### Mean nearest-neighbour distance and surface energy of films that contain strontium

Below are mean nearest-neighbour distance and surface energy of 6 films that contain strontium. All values come from SevenNet-l3i5+D3(BJ) calculations in SevenNet.

| crystal | crystal structure | film | mean nearest-neighbour distance (Å) | surface energy (J/m²) |
|---|---|---|---|---|
| Sr2Ca2BiSbO(100) | I4mm | 7.1 Å | 2.7681 | 0.886 |
| Sr2NF(11-20) | R-3m | 3.8 Å | 2.3616 | 0.840 |
| SrCd2P2(0001) | P-3m1 | 7.3 Å | 2.6934 | 0.695 |
| Sr3SiO(100) | Pnma | 10.6 Å | 2.6613 | 0.567 |
| KSrCO3F(11-20) | P-6m2 | 10.5 Å | 1.8323 | 0.557 |
| SrCl2(110) | fluorite | 12.2 Å | 2.9634 | 0.391 |

SrCl2(110) has the largest mean nearest-neighbour distance in the table, 2.9634 Å. The smallest mean nearest-neighbour distance, 1.8323 Å, belongs to KSrCO3F(11-20). There is no evident relation between the surface energy and the mean nearest-neighbour distance among the crystals listed. For Sr3SiO(100) and KSrCO3F(11-20), the surface energy is nearly equal (0.567 J/m², 0.557 J/m²), whereas the mean nearest-neighbour distance is clearly not (2.6613 Å, 1.8323 Å).